Density of states near the Fermi level and longitudinal speed of sound in a set of crystals that contain gallium

We calculated the density of states near the Fermi level and longitudinal speed of sound of 17 crystals that contain gallium with PBEsol, using GPAW 26.7.0. The results are summarized in the table.

| crystal | structure | DOS within 0.2 eV of the Fermi level (states/eV per atom) | longitudinal speed of sound (km/s) |
|---|---|---|---|
| Ga4Sb3As | P-43m | 0.02 | 4.252 |
| Ga2AsCl | Pmn2_1 | 0.06 | 3.185 |
| GaBi | zinc blende | 0.10 | 3.126 |
| CsGaCl3 | cubic perovskite | 0.18 | 3.885 |
| AlGaCu | half-Heusler | 0.28 | 5.374 |
| ZrZn2Ga | P4/mmm | 0.31 | 5.340 |
| LiGa3 | Cu3Au type | 0.35 | 3.954 |
| GaAu3 | Cu3Au type | 0.36 | 3.310 |
| GaTe | rock salt | 0.40 | 3.643 |
| LuGa3 | Cu3Au type | 0.40 | 3.956 |
| SrGa2 | P6/mmm | 0.47 | 4.245 |
| LiGa2Co | Heusler | 0.53 | 5.359 |
| Ca2LiGa | Heusler | 0.57 | 4.885 |
| AlGaCo | half-Heusler | 0.65 | 5.759 |
| GaPt3 | Cu3Au type | 0.65 | 4.516 |
| TiGa | P4/mmm | 0.69 | 5.990 |
| Ti3Ga | I4/mmm | 0.92 | 6.215 |

The longitudinal speed of sound ranges from 3.126 km/s for GaBi to 6.215 km/s for Ti3Ga. In most cases, a crystal whose density of states near the Fermi level is higher also has a higher longitudinal speed of sound. Compare GaAu3 with Ga4Sb3As: the density of states near the Fermi level is 0.36 states/eV per atom for GaAu3 and 0.02 states/eV per atom for Ga4Sb3As, so GaAu3 has the higher density of states near the Fermi level. Its longitudinal speed of sound, however, is lower, 3.310 km/s against 4.252 km/s. A further case is SrGa2 compared with AlGaCu. Although SrGa2 has the higher density of states near the Fermi level (0.47 states/eV per atom versus 0.28 states/eV per atom), its longitudinal speed of sound is lower, at 4.245 km/s versus 5.374 km/s.